Below, electron affinity and band gap for 14 films that contain gallium. All of it was calculated in VASP at the HSE06 level. We used structures already relaxed with PBEsol and did not relax them again.

| crystal | crystal structure | film | electron affinity (eV) | band gap (eV) |
|---|---|---|---|---|
| Sc2Ga3N5(110) | – | 8 Å, Sc at the surface | 1.9 | 1.54 |
| Sc2GaN3(001) | I4/mmm | 19.7 Å | 2.7 | 1.39 |
| AlGa2As3(11-20) | P3m1 | 4.0 Å | 3.4 | 2.36 |
| AlGaPN(11-20) | P3m1 | 8.6 Å | 3.5 | 1.93 |
| GaAs(11-20) | wurtzite | 8.0 Å | 3.5 | 2.06 |
| Ga3In3SbAs5(100) | – | 12 Å, Sb at the surface | 3.6 | 1.66 |
| AlGaSbP(11-20) | P3m1 | 8.2 Å | 3.6 | 1.84 |
| Ga3SbAs2(11-20) | P3m1 | 8.2 Å | 3.7 | 1.44 |
| GaCuSe2(110) | I-42d | 9.9 Å | 3.8 | 2.05 |
| Ga2HgSe2(010) | – | 9 Å, Se at the surface | 3.8 | 1.40 |
| Ga4InAs5(100) | I-4 | 9.1 Å | 3.9 | 1.35 |
| Al2GaSbAs2(11-20) | P3m1 | 8.3 Å | 4.0 | 1.49 |
| Al2Ga2InP5(100) | I-4m2 | 7.8 Å | 4.0 | 1.80 |
| GdGaO3(11-20) | – | 7 Å, Ga at the surface | 4.3 | 3.15 |

The electron affinity spans from Sc2Ga3N5(110), at 1.9 eV, to GdGaO3(11-20), at 4.3 eV. There is no clear pattern between electron affinity and band gap across these crystals. Averaged over the 3 crystals that contain nitrogen, the electron affinity is 2.7 eV, against 3.8 eV for the rest.